Listed here are 10 crystals of space group I4/mcm with their minimum direct gaps. The values were calculated with GLLB-SC, using GPAW. Structural relaxation had been carried out earlier with r2SCAN. The mean atomic mass is not a calculated result but follows directly from the formula.

```
crystal,minimum direct gap (eV),mean atomic mass (u)
NaInTe2,1.7,98.3
InTlSe2,1.7,119.3
InTlTe2,1.5,143.6
InTlS2,2.1,95.8
KSn2Br5,4.1,84.5
CdPbSe2,0.6,119.4
RbInTe2,2.4,113.9
TlS,1.9,118.2
CdPbTe2,0.9,143.7
TlSe,1.2,141.7
```

The mean atomic mass and the minimum direct gap broadly move in opposite directions: where the former is higher, the latter is usually smaller. One exception is InTlTe2: its mean atomic mass of 143.6 u is higher than the 119.4 u of CdPbSe2, but its minimum direct gap, 1.5 eV, is larger than that of CdPbSe2, 0.6 eV. Averaged over the 3 crystals that contain selenium, the minimum direct gap is 1.2 eV. The remaining crystals average 2.1 eV.